The density of states near the Fermi level and work function in this table come from MS2 calculations in GPAW and cover 13 single layers. I used structures that had already been relaxed with PBE.

```
crystal	DOS within 0.2 eV of the Fermi level (states/eV per atom)	work function (eV)
NbMoTe4	0.66	5.15
GeSnTe4	0.60	5.16
ZrWS4	0.57	6.21
ReMoS4	0.54	4.62
ReWS4	0.52	4.44
ZrHfBi2Br2	0.51	4.34
ReMoSe4	0.46	4.46
VSe2	0.43	5.16
SnTe2	0.41	5.24
TaWS4	0.39	6.00
TiReSe4	0.34	5.40
TaBiSe4	0.28	5.62
ZrTe2	0.27	5.01
```

Of all entries, ZrWS4 has the largest work function, at 6.21 eV, and ZrHfBi2Br2 has the smallest, at 4.34 eV. Work function does not follow density of states near the Fermi level in any obvious way in these data. Of the entries, 4 contain rhenium. Their mean work function is 4.73 eV, while the other crystals come to 5.32 eV.